## Densities for crystals of space group P6/mmm

Listed: 11 crystals of space group P6/mmm, with their densities from PBE calculations in the unnamed plane-wave code. The column of mean atomic mass is derived from the formula alone. With PBE, volumes tend to come out slightly large, which makes the densities slightly too low.

```
crystal	mean atomic mass (u)	density (g/cm³)
Au2Sb	171.90	12.91
Ba2Ir3Si	146.57	9.93
HfH3	45.38	7.66
CsRu4	107.44	6.74
HfSi3B2	47.39	6.71
CaLa2Cd3	109.19	5.39
AlAs5	66.93	5.21
Si5S	28.75	3.11
Si5Se	36.57	2.50
Si5O	26.07	2.16
Si4P	28.66	2.10
```

In most cases, the crystal with the higher mean atomic mass also has the higher density. This does not hold for CaLa2Cd3 and HfH3. The mean atomic mass of CaLa2Cd3, 109.19 u, exceeds the 45.38 u of HfH3, but the density of CaLa2Cd3 is lower: 5.39 g/cm³ against 7.66 g/cm³. CaLa2Cd3 has the heavier atoms but is still the less dense of the two. The reason is that its atoms take up more room: 33.64 Å³ per atom against 9.84 Å³ for HfH3. Density is the mean atomic mass divided by the volume per atom, so the larger volume outweighs the heavier atoms.